## Poisson's ratio, longitudinal speed of sound and mean nearest-neighbour distance across crystals that contain germanium

Below are 10 crystals that contain germanium. For each one, the table gives Poisson's ratio, longitudinal speed of sound and mean nearest-neighbour distance. The values come from PET-MAD-S 1.6 calculations in UPET 0.3.1.

\begin{tabular}{lrrr}
\hline
crystal & Poisson's ratio & longitudinal speed of sound (km/s) & mean nearest-neighbour distance (Å) \\
\hline
GeSnTeSe (R3m) & 0.225 & 2.98 & 2.828 \\
In4GeSb2Se (I-42m) & 0.317 & 3.59 & 2.690 \\
Ba3GeSe4 (Pm-3m) & 0.267 & 3.91 & 3.229 \\
SiGe3Sn2 (Imm2) & 0.260 & 4.42 & 2.488 \\
TiVGe2 (R-3m) & 0.252 & 5.60 & 2.510 \\
Hf2V2Si3Ge (Pm) & 0.254 & 5.70 & 2.496 \\
ZrTaSi2Ge2 (C2) & 0.212 & 5.70 & 2.633 \\
ZrHfTi2Si2Ge2 (Pm) & 0.239 & 5.74 & 2.573 \\
Si7GeSn3C3 (Cm) & 0.259 & 5.98 & 2.100 \\
Si4Ge2SnC (Pm) & 0.242 & 6.03 & 2.189 \\
\hline
\end{tabular}

There is a tendency here. A larger mean nearest-neighbour distance mostly means a lower longitudinal speed of sound. Compare ZrHfTi2Si2Ge2 with SiGe3Sn2. ZrHfTi2Si2Ge2 has the larger mean nearest-neighbour distance: 2.573 Å against 2.488 Å. Its longitudinal speed of sound is higher, though: 5.74 km/s against 4.42 km/s. Ba3GeSe4 has the largest mean nearest-neighbour distance, at 3.229 Å. Si7GeSn3C3 has the smallest, at 2.100 Å. Compare SiGe3Sn2 and Hf2V2Si3Ge. The mean nearest-neighbour distance is almost equal (2.488 Å, 2.496 Å). The longitudinal speed of sound is not (4.42 km/s, 5.70 km/s).